Calculated quantities: volume per atom, minimum optical phonon frequency and elastic constant C44. Set: 14 crystals of three elements. Method: PET-MAD-S 1.6. Program: UPET 0.3.1.

\begin{tabular}{lrrrr}
\hline
crystal & structure & volume per atom (Å³) & min. optical phonon at Γ (cm⁻¹) & C44 (GPa) \\
\hline
Mg2ZnTl & F-43m & 21.4 & 70.79 & 0.29 \\
NaAg3I4 & P-43m & 37.4 & 24.55 & 5.55 \\
SnPbBi2 & P-6m2 & 40.0 & -67.87 & 6.30 \\
KSnBi & P6\_3mc & 38.5 & 29.14 & 13.83 \\
In2TeC & R3m & 24.8 & 60.82 & 15.46 \\
Ge2SnPb3 & P3m1 & 34.1 & 23.33 & 16.39 \\
LiSbTe2 & R-3m & 28.3 & 14.69 & 20.08 \\
SrMgBr4 & R-3m & 29.8 & -136.43 & 20.69 \\
Al4Bi3As & P-4m2 & 29.8 & 47.37 & 39.04 \\
LiZrPb2 & P4/nmm & 22.7 & 36.67 & 41.15 \\
LiHfGe & I4/mmm & 17.2 & 88.01 & 54.15 \\
BaSnO3 & cubic perovskite & 14.1 & 130.43 & 101.92 \\
ScZrN2 & R-3m & 11.7 & 199.85 & 168.01 \\
WMoSi4 & P4/nmm & 13.3 & 96.35 & 188.23 \\
\hline
\end{tabular}

A higher elastic constant C44 is mostly accompanied by a smaller volume per atom. Ge2SnPb3 and Mg2ZnTl deviate from this tendency. Ge2SnPb3 has the higher elastic constant C44 of the two (16.39 GPa against 0.29 GPa), yet its volume per atom is larger than that of Mg2ZnTl (34.1 Å³ against 21.4 Å³). The highest elastic constant C44 in the table belongs to WMoSi4 (188.23 GPa), the lowest to Mg2ZnTl (0.29 GPa).

Negative entries in the phonon table denote imaginary frequencies. Their presence indicates that the structure is not stable in this form.